Listed here are 14 films with (0001) faces, each with its minimum direct gap and ionisation energy as calculated in GPAW 26.7.0 at the WC level. The crystal structures used here had been relaxed beforehand with PBE.

```
crystal         crystal structure                     film  minimum direct gap (eV)  ionisation energy (eV)
SiO2(0001)                      –    9 Å, O at the surface                    3.686                   8.396
AlGaO3(0001)                  R-3                   17.9 Å                    3.525                   6.675
GeO2(0001)                 P3_221                    9.6 Å                    3.495                   8.152
Si5S2O8(0001)                   –    9 Å, S at the surface                    2.849                   7.122
Si5Se2O8(0001)                  –   9 Å, Se at the surface                    2.356                   6.425
Tl6TeO6(0001)                 R-3                   11.2 Å                    1.743                   4.287
SnO2(0001)                 P3_221                   10.6 Å                    1.731                   7.508
Si3N4(0001)                P6_3/m                    4.4 Å                    1.341                   5.887
Si(0001)                 P6_3/mmc         15.9 Å, H-capped                    1.126                   4.479
Ge3N4(0001)                P6_3/m                    6.2 Å                    1.053                   6.226
SrCd2P2(0001)               P-3m1                   22.0 Å                    0.594                   4.265
Rh2O3(0001)                  R-3c                    7.0 Å                    0.324                   4.896
CsRb2Bi(0001)                   –  12 Å, Cs at the surface                    0.300                   1.926
Rb2KBi(0001)                    –   12 Å, K at the surface                    0.276                   2.395
```

SiO2(0001) shows the largest minimum direct gap in this set, 3.686 eV, and Rb2KBi(0001) the smallest, 0.276 eV. The ionisation energy and the minimum direct gap broadly move together here, with a higher ionisation energy typically paired with a larger minimum direct gap. The tendency does not hold for Ge3N4(0001) and Tl6TeO6(0001). Although the ionisation energy of Ge3N4(0001) is higher (6.226 eV against 4.287 eV), its minimum direct gap is smaller than that of Tl6TeO6(0001) (1.053 eV against 1.743 eV). A further exception is found in SnO2(0001) and AlGaO3(0001), where SnO2(0001) has the higher ionisation energy of the two (7.508 eV versus 6.675 eV) while its minimum direct gap (1.731 eV) is smaller than that of AlGaO3(0001) (3.525 eV). Splitting the table helps here: the 8 crystals that contain oxygen reach a mean minimum direct gap of 2.464 eV, and the remaining ones 0.782 eV.